For 12 point defects in crystals that contain silicon we calculated the substitution energy and change in volume per atom with SevenNet-l3i5 in SevenNet 0.13.0, and the table collects those values.

```
crystal     crystal structure                                                               defect  substitution energy (eV)  change in volume (%)
NiRuSi                     Pm                                           Al-doped, cell of 24 atoms                    -0.401                 1.158
TiSi2                    Fddd  Sn-doped, +2.4% biaxial strain in the (001) plane, cell of 36 atoms                     0.903                 1.082
ScInSi2O7                  C2                                           Cd-doped, cell of 44 atoms                     1.984                 0.973
Co2NiSi6                P-3m1                                           Ge-doped, cell of 36 atoms                     0.677                 0.629
SiO2                   P3_121                                            N-doped, cell of 27 atoms                     5.429                 0.576
MoSi2                  I4/mmm                                           Al-doped, cell of 27 atoms                    -0.037                 0.534
Cu2HgSiTe4              I-42m                                           Ge-doped, cell of 40 atoms                    -0.039                 0.514
Si3Ge2C                 I-4m2                                            B-doped, cell of 30 atoms                    -0.893                 0.500
Ca3SiO5                   R3m                                            N-doped, cell of 27 atoms                     5.379                 0.500
RuSi                    P2_13                                           Tc-doped, cell of 32 atoms                     0.207                -0.119
SrNbRu2Si2               P4mm                                            W-doped, cell of 24 atoms                     1.397                -0.916
Si3N4                    P31c                                            B-doped, cell of 28 atoms                     2.528                -2.804
```

For substitution energy and change in volume per atom, there's no clear pattern across the table. Averaged over the 3 crystals that contain oxygen, the substitution energy is 4.264 eV, while the others come to 0.482 eV.